We calculate the mean nearest-neighbour distance, density and formation energy of 15 crystals that contain silicon with PBEsol in VASP, and the following table reports the results. The formula of each crystal fixes its mean atomic mass, so this column is not a computed result.

```
crystal           structure  mean atomic mass (u)  mean nearest-neighbour distance (Å)  density (g/cm³)  formation energy (eV/atom)
HfTa3Si4                 Pm                 104.2                                2.508           11.229                      -0.571
V4Ni4Si3Ge               Pm                  49.6                                2.329            6.829                      -0.584
TaSi5Ge6               Pmm2                  63.1                                2.410            4.781                       0.271
NiPd2PtSiGe3             Pm                  89.1                                2.415            9.878                      -0.506
CoIrSi                   Pm                  93.1                                2.346           12.913                      -0.524
Ca2Si2As3Br3             Cm                  60.1                                2.549            3.720                      -0.690
ZnSiAs2              P4/mmm                  60.8                                2.810            5.997                       0.336
CoNiPd2Si2Ge2            Pm                  66.5                                2.356            8.021                      -0.462
ZrHfSiGeO8              I-4                  41.5                                1.788            6.897                      -2.974
Si8GeSn2Pb               Cm                  61.8                                2.427            4.324                       0.184
Ir4SiGe                R-3m                 144.9                                2.428           15.890                      -0.224
Ni4Pt3RuSi8              Pm                  71.6                                2.324            8.960                      -0.649
HfSi4GeN8                Pm                  34.0                                1.763            4.799                      -1.041
Si2Ge2Sn                R3m                  64.0                                2.447            4.413                       0.103
HfPdSi         half-Heusler                 104.3                                2.598            9.631                      -0.788
```

A higher mean atomic mass tends to go with a higher density in this table. Si2Ge2Sn and ZrHfSiGeO8 depart from the trend. With a mean atomic mass of 64.0 u, Si2Ge2Sn exceeds ZrHfSiGeO8 (41.5 u), yet the density of Si2Ge2Sn, 4.413 g/cm³, is lower than that of ZrHfSiGeO8, 6.897 g/cm³. Density equals mean atomic mass over volume per atom. The atoms of Si2Ge2Sn are heavier than those of ZrHfSiGeO8, but the volume per atom, 24.090 Å³ against 10.001 Å³, is larger still in proportion, and so Si2Ge2Sn is the less dense crystal. For the density, Ir4SiGe marks the upper end of the table at 15.890 g/cm³, and Ca2Si2As3Br3 marks the lower end at 3.720 g/cm³.